Volume per atom, density and density of states near the Fermi level of crystals that contain hafnium

The table lists 10 crystals that contain hafnium together with their volume per atom, density and density of states near the Fermi level, as calculated with LDA in VASP. The mean atomic mass needs no calculation, since the formula fixes it.

| crystal | structure | volume per atom (Å³) | density (g/cm³) | DOS within 0.2 eV of the Fermi level (states/eV per atom) | mean atomic mass (u) |
|---|---|---|---|---|---|
| HfTi2C3 | I4/mmm | 10.562 | 8.13 | 0.14 | 51.71 |
| HfNiGe | P6_3mc | 14.892 | 11.52 | 0.24 | 103.27 |
| ZrHf4N5 | Immm | 11.213 | 12.96 | 0.28 | 87.52 |
| Zr3HfN4 | P-6m2 | 11.480 | 9.19 | 0.28 | 63.52 |
| HfSe2 | fluorite | 22.051 | 8.45 | 0.31 | 112.14 |
| HfInCu2 | Heusler | 15.241 | 11.45 | 0.31 | 105.10 |
| Hf2SnC | P6_3/mmc | 16.589 | 12.20 | 0.35 | 121.93 |
| ZrHf3Si4 | Pmm2 | 16.794 | 9.13 | 0.42 | 92.38 |
| HfNbW2N4 | P3m1 | 10.324 | 13.98 | 0.46 | 86.89 |
| HfRhGe | P-62m | 15.752 | 12.44 | 0.66 | 118.01 |

On the whole, the mean atomic mass follows the volume per atom upward, although some crystals may not fit the trend. A case that breaks the pattern is HfSe2 next to Hf2SnC. Its volume per atom is larger, 22.051 Å³ compared with 16.589 Å³, and still its mean atomic mass is lower, 112.14 u compared with 121.93 u. None of the other crystals reaches the volume per atom of HfSe2, which is 22.051 Å³, and none goes below that of HfNbW2N4, which is 10.324 Å³.